For this exercise I calculated the mean nearest-neighbour distance, density and formation energy of 9 crystals that contain copper with PBEsol, running VASP, and collected the results in the table below. The mean atomic mass column is taken from the formula, not from the calculations.

\begin{tabular}{lrrrr}
\hline
crystal & mean nearest-neighbour distance (Å) & density (g/cm³) & formation energy (eV/atom) & mean atomic mass (u) \\
\hline
InCuO2 (P6\_3/mmc) & 1.91 & 6.38 & -1.189 & 53 \\
LiCuRhBi (F-43m) & 2.73 & 10.12 & -0.056 & 96 \\
Co3Cu3W2 (Amm2) & 2.47 & 12.93 & 0.188 & 92 \\
LuCuBiI (P3m1) & 2.68 & 8.18 & -0.209 & 144 \\
NiCu5 (R-3m) & 2.34 & 7.82 & 0.466 & 63 \\
CeCuSn (P6\_3mc) & 2.79 & 8.12 & -0.450 & 107 \\
Ga4NiCu4Au (P4mm) & 2.52 & 9.69 & -0.050 & 79 \\
ZnCuAgSnSe4 (P1) & 2.45 & 5.77 & -0.339 & 84 \\
Al6Co2NiCuRh2 (Pmm2) & 2.48 & 6.85 & -0.714 & 51 \\
\hline
\end{tabular}

Crystals with a larger mean nearest-neighbour distance mostly have a higher mean atomic mass as well. Compare Ga4NiCu4Au with Co3Cu3W2: with mean nearest-neighbour distance values of 2.52 Å and 2.47 Å, the mean nearest-neighbour distance of Ga4NiCu4Au is larger. Its mean atomic mass, however, is lower, at 79 u against 92 u.